Calculations with LDA, run in Quantum ESPRESSO, supplied the mean nearest-neighbour distance and minimum direct gap of the 14 films with (11-20) faces collected in the table below.

| crystal | crystal structure | film | mean nearest-neighbour distance (Å) | minimum direct gap (eV) |
|---|---|---|---|---|
| ZnS(11-20) | R3m | 7.5 Å | 2.24 | 2.613 |
| RbScO2(11-20) | R-3m | 6.4 Å | 2.18 | 2.736 |
| GaInAsN(11-20) | R3m | 5.6 Å | 2.06 | 0.568 |
| RbLaF4(11-20) | R-3m | 6.2 Å | 2.35 | 5.722 |
| LiGaO2(11-20) | R-3m | 7.2 Å | 1.90 | 2.610 |
| AlGaO3(11-20) | R3c | 9.7 Å | 1.84 | 2.377 |
| Al2Ga5In3N10(11-20) | – | 8 Å, Al at the surface | 1.90 | 1.096 |
| GaAgO2(11-20) | P3m1 | 7.7 Å | 1.91 | 0.910 |
| MgHgSe2(11-20) | P3m1 | 4.3 Å | 2.50 | 2.066 |
| ZnCdO2(11-20) | R3m | 10.0 Å | 1.95 | 0.656 |
| GaInSbAs(11-20) | P3m1 | 6.4 Å | 2.53 | 0.747 |
| Al2CO(11-20) | P-6m2 | 8.6 Å | 1.92 | 2.514 |
| CaHfO2F2(11-20) | R3m | 5.5 Å | 2.04 | 4.444 |
| Sc2InN3(11-20) | P3m1 | 6.9 Å | 2.02 | 1.315 |

The minimum direct gap and the mean nearest-neighbour distance show no clear connection in this table. Among the 4 entries that contain indium, the mean minimum direct gap is 0.931 eV, while for the others it is 2.665 eV.